Band gap and effective electron mass of crystals that contain barium

For 6 crystals that contain barium I ran r2SCAN calculations in VASP to get the band gap and effective electron mass. The values are in the table. Geometries: relaxed earlier with PBE, then kept fixed for these calculations. Mean atomic masses follow from the formulas alone.

| crystal | mean atomic mass (u) | band gap (eV) | electron mass (mₑ) |
|---|---|---|---|
| BaMoGeO6 (P312) | 45 | 1.99 | 0.84 |
| BaTi2O5 (C2/m) | 39 | 2.24 | 0.90 |
| BaO (rock salt) | 77 | 2.40 | 0.48 |
| BaHfAl2O6 (P4/mmm) | 47 | 2.42 | 0.58 |
| Ba3GaPO7 (P6_3mc) | 52 | 3.70 | 0.53 |
| BaCaLaAsO6 (F-43m) | 49 | 4.19 | 0.46 |

As a rough rule, a larger effective electron mass comes with a smaller band gap in these crystals. BaTi2O5 and BaMoGeO6 do not fit the trend: effective electron mass 0.90 mₑ against 0.84 mₑ, yet band gap 2.24 eV against 1.99 eV, so the band gap of BaTi2O5 is larger.